This table holds 17 films with (010) faces. The ionisation energy and band gap shown for each were calculated with HSE06@PBE in GPAW. For the structures themselves I relied on a prior relaxation with PBE.

| crystal | crystal structure | film | ionisation energy (eV) | band gap (eV) |
|---|---|---|---|---|
| YTaO4(010) | P2/c | 5.5 Å | 8.866 | 6.6 |
| SiO2(010) | Pna2_1 | 7.1 Å | 9.449 | 5.5 |
| SiGeO4(010) | P2_1/c | 4.4 Å | 10.031 | 4.8 |
| AlH3(010) | Pnnm | 7.4 Å | 7.687 | 4.1 |
| Mg3Zn2O5(010) | Immm | 8.6 Å | 6.561 | 4.0 |
| SnSiO4(010) | Cmmm | 13.0 Å | 8.619 | 3.1 |
| AlGa3InAs5(010) | Cm | 4.1 Å | 5.699 | 2.3 |
| ZnCdO2(010) | Pmc2_1 | 6.1 Å | 7.207 | 2.3 |
| Ca4AsPI2(010) | C2/m | 8.7 Å | 4.276 | 2.1 |
| SnPb2S3(010) | P2_1/m | 8.4 Å | 5.065 | 1.9 |
| Al2GaInP4(010) | Cm | 9.9 Å | 5.945 | 1.8 |
| Ge2SiN4(010) | P2_1/m | 4.6 Å | 6.844 | 1.6 |
| AlGaIn2As4(010) | Cm | 10.5 Å | 5.360 | 1.4 |
| K2NaAlAs2(010) | Ibam | 7.6 Å | 2.342 | 1.2 |
| AlGa5As6(010) | Cm | 6.1 Å | 5.482 | 0.9 |
| LiSbSe2(010) | P2_1/m | 11.5 Å | 5.207 | 0.9 |
| GaAlSb2(010) | Cm | 6.6 Å | 5.044 | 0.6 |

- On the whole, band gap rises with ionisation energy in this table, though not in every case.
- Compare AlGa5As6(010) with Ca4AsPI2(010): with ionisation energy values of 5.482 eV and 4.276 eV, the ionisation energy of AlGa5As6(010) is higher. Its band gap, however, is smaller, at 0.9 eV against 2.1 eV.
- Ge2SiN4(010) and AlGa3InAs5(010) likewise go against the trend. I get 6.844 eV and 5.699 eV for the ionisation energy of Ge2SiN4(010) and AlGa3InAs5(010), so Ge2SiN4(010) has the higher ionisation energy. Its band gap, however, is smaller: 1.6 eV for Ge2SiN4(010) and 2.3 eV for AlGa3InAs5(010).
- Of all entries, YTaO4(010) has the largest band gap, at 6.6 eV, and GaAlSb2(010) the smallest, at 0.6 eV.
- The 6 crystals that contain oxygen have a mean band gap of 4.4 eV. For the others the mean is 1.7 eV.